Calculated band gap, ionisation energy and electron affinity of films with (010) faces

This table contains 8 films with (010) faces. Their band gap, ionisation energy and electron affinity were not taken from experiment but calculated with revPBE+D3(BJ) in CP2K. The crystal structures used here had been relaxed beforehand with PBEsol.

```
crystal          crystal structure                     film  band gap (eV)  ionisation energy (eV)  electron affinity (eV)
GeTe2O6(010)                P2_1/c                   13.8 Å          2.529                   6.594                    4.06
GaAlP2(010)                 Pmc2_1                   13.3 Å          1.724                   5.399                    3.68
Ga2Se3(010)                      –  12 Å, Se at the surface          1.344                   5.267                    3.92
MgZnO2(010)                 Pmc2_1                   16.8 Å          1.744                   5.012                    3.27
AlIn4Sb2P3(010)                 Cm                    6.4 Å          0.547                   4.975                    4.43
SiGeSn(010)                     Cm          6.2 Å, H-capped          1.534                   4.752                    3.22
RbBSe3(010)                 P2_1/c                   12.3 Å          1.717                   3.647                    1.93
CaMgSi(010)                   Pnma                    8.8 Å          0.348                   3.425                    3.08
```

At the upper end of the range of electron affinity lies AlIn4Sb2P3(010) with 4.43 eV. At the lower end lies RbBSe3(010) with 1.93 eV. Crystals with a higher ionisation energy tend to have a larger electron affinity as well.

Against this tendency, the electron affinity of GaAlP2(010) (3.68 eV) is smaller than that of AlIn4Sb2P3(010) (4.43 eV), even though the ionisation energy of GaAlP2(010) (5.399 eV) is higher than that of AlIn4Sb2P3(010) (4.975 eV). A similar ionisation energy does not imply a similar electron affinity, as seen for MgZnO2(010) (5.012 eV, 3.27 eV) and AlIn4Sb2P3(010) (4.975 eV, 4.43 eV).